A table of crystals of two elements and their band gap and mean nearest-neighbour distance

Below are calculated band gap and mean nearest-neighbour distance for 6 crystals of two elements. The calculations used HSEsol and ran in the unnamed code. One column needs no calculation. The mean atomic mass comes straight from the formula.

| crystal | structure | mean atomic mass (u) | band gap (eV) | mean nearest-neighbour distance (Å) |
|---|---|---|---|---|
| V2In | I4/mmm | 72 | 0.00 | 2.5892 |
| Ni3Mo | Pmmn | 68 | 0.00 | 2.4328 |
| Cu3As | ReO3 type | 66 | 1.53 | 2.2655 |
| Cu3P | ReO3 type | 55 | 1.24 | 2.1749 |
| Cu3N | ReO3 type | 51 | 0.80 | 1.8861 |
| Al5Rh | I4/mcm | 40 | 0.00 | 2.5402 |

The band gap and the mean nearest-neighbour distance tend to move in opposite directions. Where the band gap is larger, the mean nearest-neighbour distance is usually smaller. Cu3As and Cu3N go against the trend. The band gap is 1.53 eV for Cu3As and 0.80 eV for Cu3N. But the mean nearest-neighbour distance is 2.2655 Å for Cu3As and 1.8861 Å for Cu3N, so it is larger for Cu3As. On average, the band gap is 1.19 eV for the 3 crystals that contain copper, and 0.00 eV for the others.